### Computed elastic constant C12, longitudinal speed of sound and volume per atom across crystals of space group I4mm

This table gathers calculated values of elastic constant C12, longitudinal speed of sound and volume per atom for 6 crystals of space group I4mm. The calculations used PET-MAD-S 1.6 and were run in UPET.

| crystal | C12 (GPa) | longitudinal speed of sound (km/s) | volume per atom (Å³) |
|---|---|---|---|
| Mg5TeSe2S2 | 28 | 5.32 | 20.8 |
| LaAl3Pt | 37 | 4.39 | 20.4 |
| SrAgSi3 | 61 | 4.92 | 19.7 |
| AlWBi | 106 | 4.28 | 18.7 |
| HfTaNbN3 | 256 | 5.79 | 11.1 |
| ScAlGaN3 | 44 | 9.16 | 9.7 |

The elastic constant C12 is highest for HfTaNbN3 (256 GPa) and lowest for Mg5TeSe2S2 (28 GPa). As a general tendency, the volume per atom is smaller in crystals whose elastic constant C12 is higher. AlWBi and ScAlGaN3 go against this trend: AlWBi has the higher elastic constant C12 of the two (106 GPa against 44 GPa), yet its volume per atom is larger (18.7 Å³ against 9.7 Å³).